### Calculated formation energy and mean nearest-neighbour distance for crystals of space group Cmm2

Below are formation energy and mean nearest-neighbour distance of 13 crystals of space group Cmm2. We calculated them with VASP at the PBE level.

\begin{tabular}{lrr}
\hline
crystal & formation energy (eV/atom) & mean nearest-neighbour distance (Å) \\
\hline
Hf2NbSiO8 & -2.957 & 1.9262 \\
TiTa2NbO8 & -2.729 & 1.9899 \\
Si5Sn2C & 0.351 & 2.2243 \\
Ta2Nb2C3N & -0.471 & 2.2520 \\
Zr2GeSn2C3 & 0.381 & 2.2647 \\
Ta3Ge2PbC2 & 0.483 & 2.2709 \\
Zn3Cd3Te2C2 & 0.437 & 2.3145 \\
Fe8Co5Pd3 & 0.013 & 2.4438 \\
FeCo7 & 0.014 & 2.4698 \\
Si5Sn2Pb & 0.240 & 2.5084 \\
Al2Ga2SbAs3 & -0.326 & 2.5222 \\
Zn2Hg3Pb3Se8 & -0.355 & 2.6426 \\
Nb2WMo3 & -0.062 & 2.7515 \\
\hline
\end{tabular}

We see no clear pattern between mean nearest-neighbour distance and formation energy in this set. The mean nearest-neighbour distance ranges from 1.9262 Å for Hf2NbSiO8 to 2.7515 Å for Nb2WMo3.